The table lists the band gaps of 14 crystals that contain selenium, calculated with LDA in GPAW 26.7.0. The structures are relaxed with PBEsol first and then used as they are. The calculations do not produce the mean atomic mass. The formula determines it.

| crystal | structure | band gap (eV) | mean atomic mass (u) |
|---|---|---|---|
| Na3AsSe3 | P2_13 | 1.913 | 54.40 |
| Al2In2SeS3 | Pm | 1.306 | 57.34 |
| KCrSe2 | R3m | 0.730 | 62.26 |
| MgZn3Se4 | Pm | 1.324 | 67.04 |
| MgCd5SeS5 | P3m1 | 0.794 | 68.80 |
| Rb2SeBr6 | Fm-3m | 1.486 | 81.04 |
| Zr3HfSe8 | Pm | 0.397 | 90.33 |
| InSbSe3 | Cc | 0.622 | 94.70 |
| Ge2BiSb3Se8 | Pm | 0.000 | 96.52 |
| ZnHg3Se2S2 | P3m1 | 0.000 | 111.15 |
| BiSbSe3 | C2/m | 0.000 | 113.53 |
| SnPb2Se3 | Cmmm | 0.000 | 128.34 |
| CdSn2Pb3Te3Se3 | Amm2 | 0.000 | 132.60 |
| SnPbTeSe | P4/mmm | 0.000 | 133.12 |

In general, where the band gap is larger, the mean atomic mass is lower. The trend fails for Rb2SeBr6 against KCrSe2: Rb2SeBr6 leads in band gap (1.486 eV against 0.730 eV), but its mean atomic mass is higher (81.04 u against 62.26 u). For the 3 crystals that contain lead, the band gap averages 0.000 eV. The rest average 0.779 eV.